Using GPAW at the PBE level, we computed the minimum direct gap, ionisation energy and electron affinity of 7 films with (001) faces. The table collects these results.

| crystal | crystal structure | film | minimum direct gap (eV) | ionisation energy (eV) | electron affinity (eV) |
|---|---|---|---|---|---|
| CdSnO3(001) | C2/m | 21.6 Å | 0.9 | 7.2 | 6.3 |
| TiO2(001) | Pnma | 9.1 Å | 2.7 | 6.6 | 4.1 |
| TaNO(001) | P2_1/c | 5.2 Å | 1.9 | 6.4 | 4.6 |
| Hf3Ti2O10(001) | – | 8 Å, Ti at the surface | 2.2 | 6.1 | 4.0 |
| MgH2(001) | rutile | 9.0 Å | 4.1 | 5.5 | 2.0 |
| CaSe(001) | rock salt | 14.9 Å | 2.2 | 4.8 | 2.6 |
| PbTe(001) | rock salt | 13.1 Å | 1.1 | 4.6 | 3.5 |

Of the crystals in the table, CdSnO3(001) has the largest electron affinity, 6.3 eV, and MgH2(001) has the smallest, 2.0 eV. Crystals with a larger electron affinity mostly have a higher ionisation energy as well, although this is a tendency rather than a strict rule. Compare PbTe(001) with MgH2(001). Although PbTe(001) has the larger electron affinity of the two (3.5 eV against 2.0 eV), its ionisation energy of 4.6 eV is lower than the 5.5 eV of MgH2(001). If we take only the 4 crystals that contain oxygen, we find a mean electron affinity of 4.8 eV, compared with 2.7 eV for all others.